For 12 point defects in crystals that contain lithium, the maximum shift of a host atom, defect formation energy and density of states near the Fermi level given below were obtained from PBE calculations carried out in VASP.

```
crystal  crystal structure                                                                                      defect  max. shift of a host atom (Å)  defect formation energy (eV)  DOS within 0.4 eV of the Fermi level (states/eV per atom)
LiHg3             P6_3/mmc                                                         Li-on-Hg antisite, cell of 24 atoms                           0.34                          -0.8                                                        0.3
Li3Mg2                C2/m                                                         Li-on-Mg antisite, cell of 35 atoms                           0.09                          -0.1                                                        0.5
NaLiHg               P-6m2                                                         Li-on-Hg antisite, cell of 36 atoms                           0.72                           0.4                                                        0.5
Li3CoN2               Ibam                                   Li vacancy (next to 1 Co, 5 Li and 4 N), cell of 23 atoms                           0.27                           0.7                                                        0.4
LiMg                  Amm2                     Li vacancy, −1.5% biaxial strain in the (10-10) plane, cell of 31 atoms                           0.06                           0.8                                                        0.5
CaLiMg2             P4/mmm                                                           Mg interstitial, cell of 33 atoms                           3.07                           0.8                                                        0.6
LiPt             CsCl type                                                                Li vacancy, cell of 31 atoms                           0.07                           1.0                                                        0.4
Li2AgSn              F-43m                                        Li vacancy (next to 4 Ag and 4 Li), cell of 31 atoms                           0.25                           1.3                                                        0.3
Li2CuS2              P-4m2  Cu-on-Li antisite (site 1 of 2), −1.5% biaxial strain in the (001) plane, cell of 30 atoms                           0.11                           1.6                                                        0.5
LiZn2Ru            Heusler                                                                Zn vacancy, cell of 31 atoms                           0.15                           2.1                                                        0.6
LiMg2Pt               R-3m                  Mg-on-Pt antisite, +2% biaxial strain in the (111) plane, cell of 32 atoms                           0.16                           2.7                                                        0.4
LiCu2P2             I4/mmm                                                          P-on-Li antisite, cell of 25 atoms                           0.40                           3.2                                                        0.3
```

A comparison of the maximum shift of a host atom and density of states near the Fermi level columns reveals no consistent trend.

Here the defects are neutral, and the energies are for atoms exchanged with the pure elements.